All values in this table were calculated with PBEsol, using VASP. It covers the work function and surface energy of 8 films with (010) faces.

| crystal | crystal structure | film | work function (eV) | surface energy (J/m²) |
|---|---|---|---|---|
| Zr4HfN5(010) | Immm | 6.8 Å | 2.227 | 1.6 |
| ZrTiC2(010) | Pmmn | 4.5 Å | 3.387 | 1.8 |
| Mg3Cu5(010) | Amm2 | 17.9 Å | 4.280 | 1.5 |
| CoSbS(010) | Pmn2_1 | 9.7 Å | 4.354 | 1.5 |
| CuPdSn2(010) | Pnnm | 10.6 Å | 4.357 | 1.1 |
| CrF2(010) | P2_1/c | 4.6 Å | 4.852 | 0.8 |
| NbTe2(010) | C2/m | 3.6 Å | 4.955 | 0.7 |
| ZrVSe4(010) | Pc | 12.6 Å | 5.245 | 1.0 |

The upper end of the work function range was 5.245 eV, for ZrVSe4(010). The lower end was 2.227 eV, for Zr4HfN5(010). In most cases, the crystals with the higher surface energy showed the smaller work function. ZrTiC2(010) and Zr4HfN5(010) went against this trend. ZrTiC2(010) had the higher surface energy of the two (1.8 J/m² against 1.6 J/m²), yet its work function was larger: 3.387 eV against 2.227 eV. A mean work function of 3.620 eV was found for the 3 crystals that contain zirconium, compared with 4.560 eV for the remainder.